Sheets that contain tungsten: calculated electron affinity and ionisation energy

The electron affinity and ionisation energy of 7 sheets that contain tungsten are listed below. They were computed with VASP, using optB86b-vdW. The structures used here come from an earlier relaxation with PBE+D3(BJ).

```
crystal          form  electron affinity (eV)  ionisation energy (eV)
W2TeSe3      2 layers                    3.62                    4.62
WSeS         2 layers                    3.95                    5.21
WMoSe4       3 layers                    4.16                    5.10
WMoS4    single layer                    4.17                    5.97
WMo2S6   single layer                    4.28                    6.01
ZnWO4    single layer                    4.28                    7.83
W2SeS3       2 layers                    4.29                    5.64
```

The electron affinity of W2SeS3 is 4.29 eV, the largest in the table. The electron affinity of W2TeSe3 is 3.62 eV, the smallest. In most cases, a larger electron affinity goes with a higher ionisation energy. W2SeS3 and WMo2S6 go against this tendency. The electron affinity of W2SeS3 is larger, 4.29 eV against 4.28 eV. Yet its ionisation energy is lower, 5.64 eV against 6.01 eV.